The table lists band gaps for 14 crystals that contain mercury, calculated with HSE06 in VASP. The calculations start from structures that had previously been relaxed with PBEsol. The mean atomic mass depends only on the formula of a crystal and is therefore not part of the calculated results.

```
crystal,mean atomic mass (u),band gap (eV)
MgCdHgSe3 (P3m1),95.70,1.183
MgHg2SeS2 (I-4m2),94.76,1.169
MgCdHgTe3 (P3m1),120.02,1.081
HgPbTeSe (R3m),153.59,0.784
Cd3HgTeS3 (Cm),95.20,1.027
ZnHg3Se2S2 (P3m1),111.15,0.440
HgTe (P3_121),164.09,0.745
Mg4HgSe4S (R3m),64.58,1.750
Hg3As2 (Pn-3m),150.32,0.000
Li2HgSnSe3S (Cm),75.27,1.881
Cd2HgTe2Se (P3m1),126.60,0.538
CdHg2S3 (P3m1),101.63,0.901
ZnHgSnSe4 (I-4),100.08,1.585
MgCdHgS3 (P3m1),72.25,1.776
```

- The largest band gap in the table belongs to Li2HgSnSe3S (1.881 eV), the smallest to Hg3As2 (0.000 eV).
- On the whole, mean atomic mass and band gap move in opposite directions here: where the mean atomic mass is higher, the band gap is mostly smaller.
- The tendency does not hold for HgPbTeSe and ZnHg3Se2S2. Although the mean atomic mass of HgPbTeSe is higher (153.59 u compared with 111.15 u), its band gap of 0.784 eV is larger than the 0.440 eV of ZnHg3Se2S2.
- The same kind of deviation appears for MgCdHgTe3 and CdHg2S3. With 120.02 u, MgCdHgTe3 has the higher mean atomic mass of the two (against 101.63 u for CdHg2S3), and yet its band gap of 1.081 eV is larger than the value of 0.901 eV for CdHg2S3.
- The mean band gap is 1.392 eV for the 5 crystals that contain magnesium and 0.878 eV for all other entries.
- The series MgCdHgS3 1.776 eV, MgCdHgSe3 1.183 eV, MgCdHgTe3 1.081 eV differs in a single element, taken from successive rows of one group, and its band gap drops with every step.